### Computed values for crystals of space group Pm: mean nearest-neighbour distance and longitudinal speed of sound

The table below lists the mean nearest-neighbour distance and longitudinal speed of sound of 7 crystals of space group Pm, all calculated with MACE-MPA-0 in MACE.

| crystal | mean nearest-neighbour distance (Å) | longitudinal speed of sound (km/s) |
|---|---|---|
| Si5PbN8 | 1.7750 | 7.2 |
| Ni3PdSiGe3 | 2.3746 | 5.1 |
| CoPt3Si2Ge2 | 2.4135 | 4.7 |
| PtIrSiGe | 2.4493 | 4.7 |
| Pd2Pt2Si3Ge | 2.4599 | 4.7 |
| Ca4ZrHf3S12 | 2.5777 | 4.5 |
| MgCdHg2Te3S | 2.7114 | 3.1 |

The highest longitudinal speed of sound in the table belongs to Si5PbN8 (7.2 km/s), the lowest to MgCdHg2Te3S (3.1 km/s). On the whole, the longitudinal speed of sound is lower where the mean nearest-neighbour distance is larger. This is a tendency, not a strict law.

Whether all of these crystals can be made is not something a calculation of this kind can show, and some are known only on paper.